Density of states near the Fermi level and mean nearest-neighbour distance of crystals that contain hafnium: calculated values

Using VASP at the LDA level, the density of states near the Fermi level and mean nearest-neighbour distance were worked out for 15 crystals that contain hafnium, as the table shows. The mean atomic mass in the table was not a result of the calculations. It followed directly from the chemical formula.

| crystal | structure | mean atomic mass (u) | DOS within 0.2 eV of the Fermi level (states/eV per atom) | mean nearest-neighbour distance (Å) |
|---|---|---|---|---|
| Hf3Nb2C5 | R-3m | 78.13 | 0.246 | 2.2511 |
| HfTaNb2N4 | Pmm2 | 75.16 | 0.337 | 2.1789 |
| HfMnN2 | P3m1 | 65.36 | 0.747 | 1.9031 |
| Hf2SnC | P6_3/mmc | 121.93 | 0.350 | 2.4401 |
| HfBe5 | P6/mmm | 37.26 | 0.226 | 2.2014 |
| HfV2W3 | Cmmm | 138.65 | 0.940 | 2.5905 |
| SrHfP2 | R-3m | 82.01 | 0.159 | 2.7050 |
| Ba2HfTaO6 | Fm-3m | 73.01 | 0.186 | 2.1918 |
| HfTaNbC3 | P3m1 | 81.40 | 0.273 | 2.2259 |
| Hf2Ti2C3N | R3m | 62.84 | 0.185 | 2.1775 |
| MgHfSb2 | R-3m | 111.58 | 0.332 | 2.8845 |
| HfWCN | P3m1 | 97.09 | 0.340 | 2.1913 |
| Zr2HfC2N | P3m1 | 66.49 | 0.173 | 2.2720 |
| HfSi | Pnma | 103.29 | 0.220 | 2.5532 |
| HfTa2NbSi4 | Pmm2 | 93.20 | 0.441 | 2.6356 |

Broadly, the crystals with the higher mean atomic masses were also those with the larger mean nearest-neighbour distances. One exception was HfWCN compared with Zr2HfC2N. Its mean atomic mass was higher, at 97.09 u versus 66.49 u, but its mean nearest-neighbour distance, at 2.1913 Å, was smaller than the 2.2720 Å of Zr2HfC2N. At one end of the range was MgHfSb2, with a mean nearest-neighbour distance of 2.8845 Å. At the other was HfMnN2, with 1.9031 Å.